Table of densities for crystals that contain magnesium

The values below are calculated, not measured. They give the densities of 12 crystals that contain magnesium, from r2SCAN runs in VASP 6.6.1. The mean atomic mass is not a calculated result. It follows from the formula.

```
crystal          structure  density (g/cm³)  mean atomic mass (u)
Mg5ZnTeSe3S2            Pm            3.348                    51
MgCd6Hg5Te6S6         P31m            6.087                   111
MgZn3Se2S2             R3m            4.196                    55
MgZn2Se2S             Imm2            4.208                    58
MgCd2HgTe2S2            Cm            5.387                    96
Mg2CdO3             I4/mmm            5.315                    35
MgZn2          cubic Laves            5.359                    52
MgCdHgSe3             P3m1            5.630                    96
MgZnCu6             P4/mmm            7.857                    59
MgCuO2              P2_1/m            5.060                    30
Mg2ZrHfO6           P4/mmm            5.137                    41
MgAg2Au            Heusler           10.389                   109
```

As a rule, the mean atomic mass is higher where the density is higher. The rule does not always hold. Among the departures from this tendency is Mg2CdO3. Its density of 5.315 g/cm³ exceeds the 4.196 g/cm³ of MgZn3Se2S2, whereas its mean atomic mass (35 u) is lower than the 55 u found for MgZn3Se2S2. Compared with Mg2CdO3, the crystal MgZn3Se2S2 has heavier atoms. It is still less dense. The whole reason lies in the volume per atom, which is 21.89 Å³ for MgZn3Se2S2 and only 10.88 Å³ for Mg2CdO3. Density is the mean atomic mass divided by that volume. Group the crystals that contain selenium. There are 4 of them, with a mean density of 4.345 g/cm³. The others average 6.324 g/cm³. Compare MgCd2HgTe2S2 with MgZn2. Their density is close, 5.387 g/cm³ and 5.359 g/cm³. But the mean atomic mass is 96 u for MgCd2HgTe2S2 and 52 u for MgZn2. MgAg2Au has the highest density in the table, 10.389 g/cm³. Mg5ZnTeSe3S2 has the lowest, 3.348 g/cm³.